The following table gives 11 crystals of four elements together with their maximum zone-centre phonon frequency without LO shift and longitudinal speed of sound, as obtained from PBEsol calculations run in Quantum ESPRESSO.

```
crystal,structure,"max. phonon at Γ, no LO shift (cm⁻¹)",longitudinal speed of sound (km/s)
ScAlIn2N4,R3m,649.4,7.4
GaInBP3,P3m1,720.9,5.9
Al2InAsP2,P3m1,434.8,5.8
Ba2TiPbO6,P4mm,711.7,5.5
Ga3SbAsP,Imm2,331.6,4.8
Ga4SbAs2P,R3m,352.1,4.7
ZnAlSbS,R3m,407.9,4.7
ZnCdSeS,R3m,276.6,4.3
GeSnSeS,R3m,204.8,4.0
LiGeBSe4,I-4,598.6,3.7
MgCd2Te2Se,Cm,277.1,3.5
```

The maximum zone-centre phonon frequency without LO shift is highest for GaInBP3 (720.9 cm⁻¹) and lowest for GeSnSeS (204.8 cm⁻¹). If you sort the table by maximum zone-centre phonon frequency without LO shift, you will find that a higher maximum zone-centre phonon frequency without LO shift generally means a higher longitudinal speed of sound. Not every pair follows this pattern. Compare LiGeBSe4 and Ga3SbAsP: LiGeBSe4 has the higher maximum zone-centre phonon frequency without LO shift, 598.6 cm⁻¹ to 331.6 cm⁻¹, and still its longitudinal speed of sound, 3.7 km/s, is lower than the 4.8 km/s of Ga3SbAsP. Comparing MgCd2Te2Se with GeSnSeS gives another counterexample. The maximum zone-centre phonon frequency without LO shift of MgCd2Te2Se, at 277.1 cm⁻¹, is higher than the 204.8 cm⁻¹ of GeSnSeS, whereas its longitudinal speed of sound, at 3.5 km/s, is lower than the 4.0 km/s found for GeSnSeS. It helps to split the table in two. Of the crystals, 3 contain sulfur, and their mean maximum zone-centre phonon frequency without LO shift is 296.4 cm⁻¹, whereas the other crystals have a mean of 509.5 cm⁻¹.